The table below summarises the band gap and volume per atom of 14 crystals of space group P-1. All values were obtained from r2SCAN+D4 calculations performed in the unnamed code.

```json
[
  {"crystal": "HC4BrN", "band gap (eV)": 1.626, "volume per atom (Å³)": 13.575},
  {"crystal": "HgH4C3NCl2", "band gap (eV)": 2.972, "volume per atom (Å³)": 13.871},
  {"crystal": "H6C14SN2OF2", "band gap (eV)": 0.350, "volume per atom (Å³)": 11.034},
  {"crystal": "H3C4S2NO", "band gap (eV)": 1.309, "volume per atom (Å³)": 12.303},
  {"crystal": "HgH4C3Br2N", "band gap (eV)": 2.807, "volume per atom (Å³)": 15.434},
  {"crystal": "Al3GaAs2P2", "band gap (eV)": 0.641, "volume per atom (Å³)": 22.012},
  {"crystal": "Te2H3C4NO", "band gap (eV)": 0.000, "volume per atom (Å³)": 14.682},
  {"crystal": "As2H2C9S2Cl2", "band gap (eV)": 0.932, "volume per atom (Å³)": 16.076},
  {"crystal": "H3Se2C4NO", "band gap (eV)": 0.862, "volume per atom (Å³)": 13.179},
  {"crystal": "AlGa3As2P2", "band gap (eV)": 0.700, "volume per atom (Å³)": 21.604},
  {"crystal": "PH20C20S12O4F6", "band gap (eV)": 0.000, "volume per atom (Å³)": 11.790},
  {"crystal": "HgH4C3NF2", "band gap (eV)": 2.777, "volume per atom (Å³)": 9.881},
  {"crystal": "H5C9SClO", "band gap (eV)": 1.428, "volume per atom (Å³)": 11.084},
  {"crystal": "HgH4C3I2N", "band gap (eV)": 2.528, "volume per atom (Å³)": 17.963}
]
```

The data provide no clear evidence of a correlation between the band gap and the volume per atom.